### Films that contain silver: calculated surface energy and density of states near the Fermi level

We calculate the surface energy and density of states near the Fermi level of 9 films that contain silver with r2SCAN in the unnamed code, and the table below gives the results.

```
crystal	crystal structure	film	surface energy (J/m²)	DOS within 0.2 eV of the Fermi level (states/eV per atom)
Zr2Ag(001)	I4/mmm	17.9 Å	2.463	0.988
Ag2Pd7(10-11)	P-31m	10.6 Å	1.639	1.375
Al3Ag(110)	P2/c	14.3 Å	0.983	0.296
Sc2Nb2AgAu(010)	Cm	4.5 Å	1.699	0.739
ScAgGe(10-10)	P-62m	9.8 Å	1.522	0.472
Cu2Ag3(101)	P4/nmm	5.6 Å	1.195	0.273
SrZn2Ag(110)	P4/mmm	7.3 Å	0.430	0.577
ZrAg(001)	P4/nmm	19.6 Å	2.491	0.875
AgIrSi2(100)	Pmn2_1	7.1 Å	0.783	0.218
```

Ag2Pd7(10-11) has the highest density of states near the Fermi level in the table, 1.375 states/eV per atom, and AgIrSi2(100) has the lowest density of states near the Fermi level, 0.218 states/eV per atom. In most cases, a higher density of states near the Fermi level goes with a higher surface energy. SrZn2Ag(110) and Cu2Ag3(101) go against this tendency: SrZn2Ag(110) has the higher density of states near the Fermi level (0.577 states/eV per atom against 0.273 states/eV per atom), yet its surface energy is lower, 0.430 J/m² against 1.195 J/m².